### Computed effective electron mass and band gap for crystals of space group P4/nmm

For 6 crystals of space group P4/nmm, the effective electron mass and band gap have been calculated with GLLB-SC, using GPAW. The results are collected in the table below. The geometries were not relaxed in the present calculations. They had been relaxed earlier with rev-vdW-DF2. The column for mean atomic mass requires no calculation, since it is determined by the formula.

```
crystal  electron mass (mₑ)  band gap (eV)  mean atomic mass (u)
TlF                   0.400          5.199                   112
CdSnO2                0.531          1.645                    66
SrGeCl4               0.596          4.871                    50
BiIO                  0.369          3.044                   117
CaPbCl4               0.705          5.642                    65
CaSnCl4               0.701          4.998                    50
```

The effective electron mass ranges from 0.369 mₑ for BiIO to 0.705 mₑ for CaPbCl4. A higher mean atomic mass is, for the most part, accompanied by a smaller effective electron mass.

CaPbCl4 and SrGeCl4 form an exception: the higher mean atomic mass belongs to CaPbCl4 (65 u, compared with 50 u), whereas its effective electron mass (0.705 mₑ) is larger than that of SrGeCl4 (0.596 mₑ). For CdSnO2 and CaPbCl4, the mean atomic masses agree closely, at 66 u and 65 u, whereas the effective electron masses, 0.531 mₑ and 0.705 mₑ, are clearly distinct.